**The formation energy and maximum atomic spin moment of crystals of space group Immm from calculation**

We calculated the formation energy and maximum atomic spin moment of 17 crystals of space group Immm with PBE+U, using VASP 6.6.1, and collected the results in the table below.

| crystal | formation energy (eV/atom) | max. spin moment of an atom (μB) |
|---|---|---|
| BaSrMn4O8 | -2.305 | 3.7 |
| MnAgF5 | -2.209 | 3.5 |
| SrCaMn4O8 | -2.328 | 3.7 |
| CaNi2O3 | -1.882 | 1.8 |
| BaCaV2O7 | -2.787 | 0.0 |
| LaEu2Zn4Pd4 | -0.612 | 6.7 |
| YMn3Fe4O12 | -2.079 | 4.3 |
| LaGd2Ni4P4 | -1.110 | 6.9 |
| Gd12AlGaCo4 | -0.205 | 7.0 |
| EuGa6Fe2Pt4 | -0.492 | 6.7 |
| Rb2VAuF8 | -2.520 | 1.9 |
| EuFe10Mo2 | 0.114 | 6.7 |
| EuYIr2As4 | -0.708 | 6.7 |
| GdNb2Fe10 | -0.010 | 7.0 |
| Gd3Ni6Si4P2 | -0.894 | 6.9 |
| Eu2Mn3O5 | -2.337 | 6.7 |
| GdTl6Fe6 | 0.285 | 7.0 |

The data showed a general tendency for the formation energy to be higher where the maximum atomic spin moment was larger. The comparison of Eu2Mn3O5 with CaNi2O3 ran counter to this: a maximum atomic spin moment of 6.7 μB against 1.8 μB came with a formation energy of -2.337 eV/atom against -1.882 eV/atom, so the formation energy of Eu2Mn3O5 was lower. A second deviation was observed for LaGd2Ni4P4, whose maximum atomic spin moment of 6.9 μB exceeded the 6.7 μB of EuGa6Fe2Pt4, and whose formation energy of -1.110 eV/atom was nonetheless lower than that of EuGa6Fe2Pt4 (-0.492 eV/atom).